Here we turn to 9 films that contain lead. Their band gap, ionisation energy and surface energy, as listed in the table, come from calculations with PBE performed in VASP 6.6.1.

| crystal | crystal structure | film | band gap (eV) | ionisation energy (eV) | surface energy (J/m²) |
|---|---|---|---|---|---|
| GePbSe2(110) | P4/mmm | 6.0 Å | 1.00 | 4.403 | 0.025 |
| SnPb4S5(100) | I4/mmm | 8.5 Å | 1.20 | 4.500 | 0.220 |
| SnPb4Se5(100) | I4/mmm | 8.8 Å | 0.89 | 4.529 | 0.234 |
| PbS(001) | rock salt | 8.8 Å | 0.99 | 4.489 | 0.242 |
| WPbO4(001) | I4_1/a | 9.2 Å | 3.25 | 7.260 | 0.256 |
| PbSe(110) | rock salt | 19.8 Å | 0.30 | 4.483 | 0.354 |
| Pb6SeS5(110) | P2/m | 3.7 Å | 0.72 | 4.361 | 0.404 |
| TiSnPb2O6(010) | Amm2 | 16.0 Å | 2.06 | 5.291 | 0.517 |
| YTaPb2O6(010) | Amm2 | 12.4 Å | 2.52 | 5.727 | 0.548 |

Broadly speaking, ionisation energy and band gap move together: the crystals whose ionisation energy is higher mostly show a larger band gap. A comparison of SnPb4Se5(100) with GePbSe2(110) runs the other way. With 4.529 eV against 4.403 eV, the ionisation energy of SnPb4Se5(100) is higher, while its band gap, 0.89 eV against 1.00 eV, is smaller. The 3 crystals that contain oxygen have a mean ionisation energy of 6.093 eV, compared with 4.461 eV for the rest.